Table of elastic constant C12 and shear modulus, crystals of space group R-3m

This table covers 16 crystals of space group R-3m. The columns give elastic constant C12 and shear modulus, calculated with PBEsol in the unnamed code.

```
crystal	C12 (GPa)	shear modulus (GPa)
K4PBr	8.5	6.13
K4CdAs2	9.2	7.80
SrNiCl6	9.1	9.61
Cd2HgO3	75.9	12.39
Bi4Se3	31.5	20.69
KYF4	47.2	29.18
Sc2SeS	58.6	50.36
Ge2SeS	28.2	50.81
NiAg	123.2	60.53
Sc2AsS	49.4	64.30
Sc2AsO	83.6	67.31
Ta3Mo2	184.9	88.21
Zr5Al2C3	75.2	104.97
ScTaC2	121.8	183.14
TiW2B6	139.8	185.43
TaCrC2	180.3	191.02
```

- Ta3Mo2 has the highest elastic constant C12 in the table, 184.9 GPa. The lowest elastic constant C12 belongs to K4PBr, with 8.5 GPa.
- Sorted by elastic constant C12, the crystals show a mostly rising shear modulus. A crystal with a higher elastic constant C12 usually has a higher shear modulus.
- Cd2HgO3 and Ge2SeS break the trend. The elastic constant C12 is higher for Cd2HgO3 (75.9 GPa) than for Ge2SeS (28.2 GPa). The shear modulus is lower for Cd2HgO3 (12.39 GPa) than for Ge2SeS (50.81 GPa).
- NiAg and Zr5Al2C3 likewise do not follow the tendency. For NiAg, the elastic constant C12 is 123.2 GPa. For Zr5Al2C3, it is 75.2 GPa. The shear modulus is 60.53 GPa for NiAg and 104.97 GPa for Zr5Al2C3. So NiAg has the higher elastic constant C12, but its shear modulus is lower.
- NiAg and ScTaC2 almost match in elastic constant C12 (123.2 GPa, 121.8 GPa). In shear modulus they differ clearly (60.53 GPa, 183.14 GPa).